For this sheet I ran r2SCAN calculations in the unnamed code on 14 crystals that contain tungsten. The table gives the resulting volume per atom and density. Unlike the other columns, the mean atomic mass comes from the formula and not from any calculation.

```
crystal,structure,volume per atom (Å³),mean atomic mass (u),density (g/cm³)
WGe2H4,I4/mmm,10.68,47.6,7.4
WC2,I4/mmm,9.19,69.3,12.5
AgWCl3,cubic perovskite,21.94,79.6,6.0
WS2,Pn-3m,22.50,82.7,6.1
WS2,cubic Laves,14.65,82.7,9.4
WS2,P4_2/nmc,17.45,82.7,7.9
WC,P-6m2,10.42,97.9,15.6
WC,wurtzite,12.55,97.9,13.0
WC,Amm2,10.42,97.9,15.6
WO,NiAs type,10.76,99.9,15.4
MgW,Cmmm,16.93,104.1,10.2
WTe2,P6_3/mmc,27.18,146.3,8.9
W3Se,Cu3Au type,16.17,157.6,16.2
PtW3,Cu3Au type,15.58,186.7,19.9
```

Crystals with a higher density mostly have a higher mean atomic mass as well. Not every pair follows this. For WC (P-6m2) the density is 15.6 g/cm³ and for WTe2 it is 8.9 g/cm³, so WC (P-6m2) has the higher density, yet the mean atomic mass of WC (P-6m2), 97.9 u, is lower than that of WTe2, 146.3 u. Although the atoms of WTe2 are heavier, WTe2 is the less dense of the two. The reason is its larger volume per atom, 27.18 Å³ compared with 10.42 Å³ for WC (P-6m2).